**Crystals of space group P4/mmm that contain titanium and their calculated maximum zone-centre phonon frequency without LO shift, density of states near the Fermi level, minimum optical phonon frequency and mean nearest-neighbour distance**

I ran r2SCAN calculations in the unnamed plane-wave code for 9 crystals of space group P4/mmm that contain titanium, and the table gives the resulting maximum zone-centre phonon frequency without LO shift, density of states near the Fermi level, minimum optical phonon frequency and mean nearest-neighbour distance.

<table>
<tr><th>crystal</th><th>max. phonon at Γ, no LO shift (cm⁻¹)</th><th>DOS within 0.2 eV of the Fermi level (states/eV per atom)</th><th>min. optical phonon at Γ (cm⁻¹)</th><th>mean nearest-neighbour distance (Å)</th></tr>
<tr><td>TiAlN2</td><td>616</td><td>0.2</td><td>285.9</td><td>2.068</td></tr>
<tr><td>TiNbCN</td><td>597</td><td>0.4</td><td>237.7</td><td>2.182</td></tr>
<tr><td>Zr2TiTaN4</td><td>563</td><td>0.4</td><td>126.6</td><td>2.230</td></tr>
<tr><td>TiMoN2</td><td>514</td><td>0.6</td><td>-238.9</td><td>2.136</td></tr>
<tr><td>Ti2CuRu</td><td>327</td><td>0.9</td><td>143.3</td><td>2.649</td></tr>
<tr><td>Ti2AlPt</td><td>321</td><td>1.0</td><td>123.6</td><td>2.747</td></tr>
<tr><td>TiAl</td><td>310</td><td>0.8</td><td>278.3</td><td>2.815</td></tr>
<tr><td>TiTa3Ru2</td><td>284</td><td>0.6</td><td>86.6</td><td>2.746</td></tr>
<tr><td>HfTi3</td><td>218</td><td>1.6</td><td>107.6</td><td>2.922</td></tr>
</table>

The mean nearest-neighbour distance and the density of states near the Fermi level broadly rise together. Crystals with a larger mean nearest-neighbour distance mostly also have a higher density of states near the Fermi level. This does not hold for Zr2TiTaN4 and TiMoN2. Although the mean nearest-neighbour distance of Zr2TiTaN4 is larger (2.230 Å compared with 2.136 Å), its density of states near the Fermi level is lower (0.4 states/eV per atom compared with 0.6 states/eV per atom). At the upper end of the density of states near the Fermi level values is HfTi3 with 1.6 states/eV per atom. At the lower end is TiAlN2 with 0.2 states/eV per atom. Averaged over the 4 crystals that contain nitrogen, the density of states near the Fermi level is 0.4 states/eV per atom. For the rest of the table the mean is 1.0 states/eV per atom. Any negative entry among the phonon frequencies represents an imaginary mode. Its presence means that this form of the structure is not stable.